The following table collects calculated values of the change in volume per atom and distance to the site's neighbours for 6 point defects in crystals that contain phosphorus. Each value was obtained with PET-OMat-S+D3(BJ), as implemented in UPET.

```
crystal  crystal structure                      defect  change in volume (%)  mean distance to neighbours (Å)
Al4AsP3                R3m                    16.7% Te                 4.871                           2.7045
Al2PN                  R3m  Si-doped, cell of 28 atoms                 4.851                           2.3912
CrPO4                 Cmcm                    16.7% Sn                 3.329                           1.9345
TaNbP2                Imm2                    16.7% Ge                 2.074                           2.6084
GaInSbP               Pmm2                      25% Te                 1.127                           2.8067
Ga2AsP              Pmn2_1  Si-doped, cell of 32 atoms                 0.606                           2.3637
```

The distance to the site's neighbours ranges from 1.9345 Å for CrPO4 with 16.7% Sn to 2.8067 Å for GaInSbP with 25% Te. The change in volume per atom does not follow the distance to the site's neighbours in any evident way. Si-doped Al2PN and Si-doped Ga2AsP have nearly the same distance to the site's neighbours, at 2.3912 Å and 2.3637 Å. Their changes in volume per atom, however, differ clearly: 4.851 % and 0.606 %.